**Crystals that contain tin: density and mean nearest-neighbour distance**

Table entries give the density and mean nearest-neighbour distance for 10 crystals that contain tin. These values come from MS2 calculations carried out in VASP. Mean atomic masses are taken from the formula of each crystal.

| crystal | structure | density (g/cm³) | mean atomic mass (u) | mean nearest-neighbour distance (Å) |
|---|---|---|---|---|
| SnSiO4 | P6_3mc | 2.61 | 35.13 | 1.658 |
| CaSnO3 | cubic perovskite | 5.27 | 41.36 | 2.179 |
| SrSnO3 | cubic perovskite | 6.28 | 50.87 | 2.202 |
| Si4Ge4SnC | R3m | 4.35 | 53.36 | 2.281 |
| Ba2TiSnO6 | Fm-3m | 6.66 | 53.72 | 2.170 |
| HfSnO4 | I4_1/a | 8.97 | 60.20 | 2.008 |
| Si3Ge3Sn4 | Imm2 | 4.89 | 77.70 | 2.544 |
| Nb3Sn | Pm-3n | 9.01 | 99.36 | 2.714 |
| AgSn2 | fluorite | 7.76 | 115.10 | 2.885 |
| CuAu2Sn | P4mm | 14.00 | 144.05 | 2.670 |

The mean nearest-neighbour distance ranges from 1.658 Å for SnSiO4 to 2.885 Å for AgSn2. The table shows a tendency for the mean atomic mass to grow as the mean nearest-neighbour distance grows. SrSnO3 and HfSnO4 run against this tendency. SrSnO3 has the larger mean nearest-neighbour distance (2.202 Å against 2.008 Å), yet its mean atomic mass is lower (50.87 u against 60.20 u). Nb3Sn and CuAu2Sn have nearly the same mean nearest-neighbour distance, at 2.714 Å and 2.670 Å. Their mean atomic masses, however, differ clearly: 99.36 u and 144.05 u.